# Computed minimum direct gaps for crystals that contain bismuth

Using LDA in Quantum ESPRESSO 7.5, minimum direct gaps were calculated for 10 crystals that contain bismuth, and the table gives the results. The crystal structures were relaxed beforehand with another method, r2SCAN. Mean atomic masses are taken from the formula and are not results of the calculations.

```
crystal           structure  mean atomic mass (u)  minimum direct gap (eV)
Ba2TaBiO6               R-3                  76.1                      2.6
Ba2NbBiO6              I4/m                  67.3                      2.2
TaSn2BiO6               R-3                  72.3                      2.1
AlBiO3     cubic perovskite                  56.8                      1.9
NbPb2BiO6              I4/m                  81.2                      1.7
CsBiTe2                R-3m                 149.3                      1.1
LiBiTe2                R-3m                 117.8                      1.1
CsMnBi               P4/nmm                 132.3                      0.5
CaMg2Bi2              P-3m1                 101.3                      0.4
RbMnBi               P4/nmm                 116.5                      0.4
```

On average, the minimum direct gap is 2.1 eV for the 5 crystals that contain oxygen and 0.7 eV for the others. As a rule, a larger minimum direct gap goes with a lower mean atomic mass in this table. Against the trend, the mean atomic mass of Ba2TaBiO6 (76.1 u) is higher than that of AlBiO3 (56.8 u), even though the minimum direct gap of Ba2TaBiO6 is larger, 2.6 eV against 1.9 eV.